### Crystals of space group P-62m: mean nearest-neighbour distance and density

The table lists mean nearest-neighbour distance and density for 10 crystals of space group P-62m, calculated with PET-MAD-S 1.6 in UPET 0.3.1.

| crystal | mean nearest-neighbour distance (Å) | density (g/cm³) |
|---|---|---|
| VN | 1.924 | 5.82 |
| La8Te | 3.448 | 6.42 |
| HfFeGe | 2.528 | 11.38 |
| Mg5In | 3.156 | 2.91 |
| Y3SiF5 | 2.312 | 4.11 |
| Y3CF5 | 2.289 | 4.80 |
| HfRuP | 2.532 | 11.50 |
| ThAlRh | 2.793 | 9.70 |
| HfGaNi | 2.549 | 11.19 |
| Y3GeF5 | 2.320 | 4.54 |

Density and mean nearest-neighbour distance do not follow each other in any evident way here. Going down the group in the series Y3CF5 2.289 Å, Y3SiF5 2.312 Å, Y3GeF5 2.320 Å, the mean nearest-neighbour distance increases monotonically.